The table lists the effective hole mass and effective electron mass of 13 crystals of space group I-4m2, calculated with r2SCAN in VASP. Before these calculations, the structures had been relaxed with PBEsol. The mean atomic mass in the table is fixed by the formula of each crystal, so no calculation is needed for it.

| crystal | hole mass (mₑ) | mean atomic mass (u) | electron mass (mₑ) |
|---|---|---|---|
| Zn2HgTe3 | 0.16 | 119 | 0.073 |
| La3Ti2N3O4 | 0.60 | 52 | 0.482 |
| ZrHfSi2S8 | 0.98 | 49 | 0.371 |
| ZrHfSi2Se8 | 0.87 | 80 | 0.232 |
| ZrHfSi2O8 | 2.36 | 38 | 2.071 |
| Al2InB5N8 | 0.87 | 21 | 0.474 |
| Cd2HgSe2S | 0.16 | 103 | 0.061 |
| Ga5SbAs4 | 0.09 | 77 | 0.041 |
| SnSiO4 | 2.75 | 35 | 0.322 |
| RbGaH4 | 0.96 | 27 | 0.391 |
| Mg2HgSe2S | 0.44 | 73 | 0.169 |
| Mg3ZnCd4Te8 | 0.30 | 101 | 0.141 |
| Si4Ge5Sn | 0.14 | 59 | 0.286 |

There is a general trend in the table. When the effective electron mass is larger, the mean atomic mass is in most cases lower. The trend does not hold for La3Ti2N3O4 and SnSiO4. Although La3Ti2N3O4 has the larger effective electron mass, 0.482 mₑ compared with 0.322 mₑ, its mean atomic mass of 52 u is higher than that of SnSiO4, 35 u. The tendency is broken once more by Zn2HgTe3 and Ga5SbAs4. For Zn2HgTe3 we find an effective electron mass of 0.073 mₑ, and for Ga5SbAs4 one of 0.041 mₑ, so Zn2HgTe3 has the larger effective electron mass. Its mean atomic mass, however, is 119 u and therefore higher than the 77 u found for Ga5SbAs4. A mean effective electron mass of 0.958 mₑ is found for the 3 crystals that contain oxygen, against 0.224 mₑ for the remaining ones. No crystal in the table has an effective electron mass above that of ZrHfSi2O8, which is 2.071 mₑ, and none has one below that of Ga5SbAs4, which is 0.041 mₑ.